The following table holds calculated maximum gap near the Fermi level and maximum atomic spin moment for 9 point defects in crystals that contain nitrogen. The calculations used LDA and were run in CP2K. The geometries come from an earlier relaxation with r2SCAN.

| crystal | crystal structure | defect | max. gap near the Fermi level (eV) | max. spin moment of an atom (μB) |
|---|---|---|---|---|
| Ge3N4 | P6_3/m | 4.17% Ni | 1.0 | 1.68 |
| NaNO2 | Imm2 | O vacancy, cell of 31 atoms | 1.7 | 1.35 |
| Al5InN6 | R3 | Al vacancy (site 1 of 3), cell of 23 atoms | 2.0 | 0.76 |
| Al3Ga2InN6 | Cm | Al vacancy (site 1 of 3), cell of 35 atoms | 1.5 | 0.71 |
| GaAlN2 | Cm | Ga vacancy (site 1 of 3), cell of 35 atoms | 2.2 | 0.68 |
| CuCSN | R3m | Al-doped, cell of 52 atoms | 1.1 | 0.60 |
| Al5GaN6 | P31m | N vacancy (site 2 of 3), cell of 35 atoms | 2.7 | 0.33 |
| BN | – | N vacancy, sheet, cell of 31 atoms | 2.8 | 0.27 |
| AlN | zinc blende | Zn-doped, cell of 54 atoms | 2.9 | 0.17 |

- A larger maximum gap near the Fermi level is, for the most part, accompanied by a smaller maximum atomic spin moment.
- The Al vacancy in Al5InN6 and Al-doped CuCSN depart from this pattern. The maximum gap near the Fermi level is larger for the Al vacancy in Al5InN6 (2.0 eV) than for Al-doped CuCSN (1.1 eV), yet the maximum atomic spin moment of the Al vacancy in Al5InN6, at 0.76 μB, is larger than the 0.60 μB found for Al-doped CuCSN.
- Averaged over the 5 crystals that contain aluminium, the maximum atomic spin moment is 0.53 μB. Over the remaining crystals it is 0.97 μB.